## Crystals that contain rubidium: mean nearest-neighbour distance and minimum optical phonon frequency

The table gives mean nearest-neighbour distance and minimum optical phonon frequency for 10 crystals that contain rubidium, calculated with r2SCAN in VASP.

| crystal | structure | mean nearest-neighbour distance (Å) | min. optical phonon at Γ (cm⁻¹) |
|---|---|---|---|
| Rb2CaH4 | I4/mmm | 2.449 | 59 |
| Rb2PdCl4 | P4/mmm | 2.619 | 70 |
| CsRbO | half-Heusler | 3.024 | 100 |
| Rb2PdF6 | Fm-3m | 2.166 | 81 |
| CsRbI2 | P-3m1 | 3.766 | 45 |
| Rb3Sb | P6_3/mmc | 3.713 | 31 |
| Rb4MoS4 | P-43m | 2.783 | 36 |
| RbCdP | P4/nmm | 2.980 | 71 |
| Cs2RbBiF6 | Fm-3m | 2.539 | -80 |
| RbSnBr3 | cubic perovskite | 3.147 | -31 |

Of all entries, CsRbO has the highest minimum optical phonon frequency (100 cm⁻¹) and Cs2RbBiF6 the lowest (-80 cm⁻¹). Across these crystals, mean nearest-neighbour distance and minimum optical phonon frequency appear unrelated. As usual, negative values in the phonon table mark imaginary frequencies, so the structure is not stable in its present form.